Crystals of space group P4/mmm, with calculated formation energy and density

This entry gives formation energy and density for 13 crystals of space group P4/mmm. The values come from PBE calculations in VASP 6.6.1.

| crystal | formation energy (eV/atom) | density (g/cm³) |
|---|---|---|
| Mg2CdPCl3 | -1.1348 | 3.228 |
| La2Al8Fe | -0.3085 | 4.152 |
| Na2NbSbO6 | -2.0147 | 4.761 |
| Sr2NbPO6 | -2.4090 | 5.086 |
| TiNbSiC | -0.1730 | 5.484 |
| V2BC | -0.4584 | 5.534 |
| SmTiSO2 | -2.5048 | 5.723 |
| BaIn4Sn3 | -0.1701 | 6.090 |
| BaSrTiRuO6 | -2.4532 | 6.140 |
| ZrPbSeO2 | -1.8689 | 7.034 |
| Mg2NiAu | -0.3653 | 7.838 |
| HfZn5Ni | -0.1890 | 8.410 |
| FeCuPt2 | -0.1784 | 15.075 |

No clear trend connects formation energy with density for these crystals.

PBE usually gives volumes slightly larger than measured. Densities are then slightly too low.